Crystals of space group P4mm: mean nearest-neighbour distance and density of states near the Fermi level from calculation

The mean nearest-neighbour distance and density of states near the Fermi level shown for these 8 crystals of space group P4mm are calculated values, obtained with PBEsol in the unnamed code.

| crystal | mean nearest-neighbour distance (Å) | DOS within 0.2 eV of the Fermi level (states/eV per atom) |
|---|---|---|
| NbAlRhRu | 2.603 | 0.635 |
| ScCoBC | 1.824 | 0.579 |
| Ca2Al3As3 | 2.835 | 0.247 |
| Al3Ni2Cu3 | 2.461 | 0.402 |
| Nb2CrWN2 | 2.096 | 0.316 |
| LiSc | 2.998 | 1.185 |
| In2CuAu3 | 2.766 | 0.308 |
| Hf2Nb2CN3 | 2.189 | 0.325 |

ScCoBC has the smallest mean nearest-neighbour distance in the set, 1.824 Å, while that of LiSc is the largest, at 2.998 Å. In this table, density of states near the Fermi level and mean nearest-neighbour distance show no clear relation.